# Table of maximum zone-centre phonon frequency without LO shift and minimum optical phonon frequency for crystals of space group Pmm2

Here are 16 crystals of space group Pmm2. The maximum zone-centre phonon frequency without LO shift and minimum optical phonon frequency in each row come from SevenNet-l3i5 calculations run in SevenNet.

| crystal | max. phonon at Γ, no LO shift (cm⁻¹) | min. optical phonon at Γ (cm⁻¹) |
|---|---|---|
| W3TeO12 | 987.1 | -82.09 |
| CaTi2PbO6 | 754.4 | 69.68 |
| CaHf2PbO6 | 743.3 | 33.31 |
| SrTi2PbO6 | 742.8 | 66.90 |
| Sr2HfTiO6 | 741.0 | -153.29 |
| CaZr2PbO6 | 715.1 | 46.43 |
| RuWCN | 656.2 | -319.51 |
| TaVN2 | 626.1 | -77.93 |
| NbVN2 | 604.6 | -108.74 |
| Na5In3O4 | 417.7 | -108.17 |
| Ga2Sb2P3Cl3 | 333.4 | -139.16 |
| GaInSbP | 319.0 | 73.02 |
| AlCu6Si | 306.6 | 86.04 |
| RhRu11 | 236.3 | 57.97 |
| CdHgTeSe | 161.0 | 22.68 |
| CuAg2Sb | 138.3 | 26.99 |

Sorting by minimum optical phonon frequency does not bring the maximum zone-centre phonon frequency without LO shift into any clear order. Read a minus sign in the frequency column as an imaginary frequency. That tells us the structure, as set up, is not stable.